The following table reports calculated elastic constant C12, Young's modulus, density and longitudinal speed of sound for 15 crystals of three elements, obtained with PET-MAD-S 1.6 in UPET 0.3.1.

```
crystal   structure  C12 (GPa)  Young's modulus (GPa)  density (g/cm³)  longitudinal speed of sound (km/s)
Ca3SbCl3      Pm-3m      10.58                     57             2.75                               4.859
Al2GaSb3      I-4m2      20.79                     68             4.61                               4.318
InH2F        P4/mmm      20.95                     72             3.75                               5.178
SrMgSi        P-6m2      31.39                     63             2.77                               5.079
GaIn3Sb4      P-43m      34.08                     56             5.60                               3.598
CdZnS2        P-4m2      36.03                     61             4.50                               4.647
TiAl2Ag      P4/mmm      40.11                    107             5.39                               5.172
V2In4O7       P-3m1      43.27                     33             4.88                               3.442
In5As4N         R3m      46.95                     66             5.76                               4.079
ThBrN        P4/nmm      47.71                     94             8.27                               3.564
HfSiSe       P4/nmm      71.23                    146             8.57                               4.374
LaPd3Se4      Pm-3n      73.60                     79             7.30                               4.305
In4AsN3       P-43m      88.20                    110             6.53                               4.963
ScIrSb        P-62m     114.20                    109            10.48                               4.243
TiNbN2       P4/nmm     263.86                    322             6.88                               8.023
```

The highest Young's modulus in the table belongs to TiNbN2 (322 GPa) and the lowest Young's modulus to V2In4O7 (33 GPa). In general, the elastic constant C12 increases with the Young's modulus, so that a higher Young's modulus mostly goes along with a higher elastic constant C12. For Al2GaSb3 and V2In4O7 the trend is reversed: Al2GaSb3 has the higher Young's modulus of the two (68 GPa against 33 GPa), while its elastic constant C12 is lower (20.79 GPa against 43.27 GPa). The 4 crystals that contain nitrogen have a mean Young's modulus of 148 GPa, compared with 77 GPa for the remaining crystals.